**Calculated lattice parameter a, elastic constant C11 and bulk modulus of crystals with the rock-salt structure that contain oxygen**

Here we look at 7 crystals with the rock-salt structure that contain oxygen. For each of them the table gives the lattice parameter a, elastic constant C11 and bulk modulus, calculated with PET-OMAD-S in UPET.

```
crystal	a (Å)	C11 (GPa)	bulk modulus (GPa)
BaO	5.5102	132.6	72.64
PbO	5.1837	161.5	84.86
CaO	4.7663	217.8	109.86
CdO	4.6976	205.5	138.39
MgO	4.2185	296.0	163.49
ZnO	4.2674	238.9	171.84
BeO	3.6212	263.0	203.65
```

- The lattice parameter a and the bulk modulus tend to move in opposite directions: where the lattice parameter a is larger, the bulk modulus is mostly lower.
- An exception is ZnO. Its lattice parameter a (4.2674 Å) is larger than that of MgO (4.2185 Å), while its bulk modulus (171.84 GPa) is higher than that of MgO (163.49 GPa).
- The series BeO 203.65 GPa, MgO 163.49 GPa, CaO 109.86 GPa differs in a single element, taken further down the same group each time. Along it the bulk modulus drops at every step.
- Among the crystals in the table, BeO has the highest bulk modulus (203.65 GPa), and BaO has the lowest bulk modulus (72.64 GPa).